## Data on crystals that contain titanium: mean nearest-neighbour distance and formation energy

For 10 crystals that contain titanium, the mean nearest-neighbour distance and formation energy were calculated with MACE-MPA-0 using MACE 0.3.16, and the results are given below. Mean atomic masses come from the formulas, not from the calculations.

```
crystal,structure,mean nearest-neighbour distance (Å),mean atomic mass (u),formation energy (eV/atom)
TiSi4C5,R3m,1.91,22.0,-0.197
Ti3GeO8,Immm,1.94,28.7,-2.823
ZrTi2C3,I4/mmm,2.15,37.2,-0.795
Zr2TiSnO8,Pmma,2.06,39.8,-2.957
ZrTiSi2,Pm,2.53,48.8,-0.833
Ti2SiGe,P4/mmm,2.72,49.1,-0.473
Ce3TiO8,P4/mmm,2.28,49.7,-3.357
HfTi3,P4/mmm,2.91,80.5,0.078
TiAl2Ru2W,Imm2,2.61,81.3,-0.291
BaTiGe,P4/nmm,2.92,85.9,-0.450
```

A larger mean nearest-neighbour distance is, as a rule, accompanied by a higher mean atomic mass. Compare ZrTi2C3 and Zr2TiSnO8: the mean nearest-neighbour distance is 2.15 Å for ZrTi2C3 and 2.06 Å for Zr2TiSnO8, while the mean atomic mass is 37.2 u and 39.8 u. So the crystal with the larger mean nearest-neighbour distance here has the lower mean atomic mass. The largest mean nearest-neighbour distance in the table belongs to BaTiGe, at 2.92 Å, and the smallest to TiSi4C5, at 1.91 Å.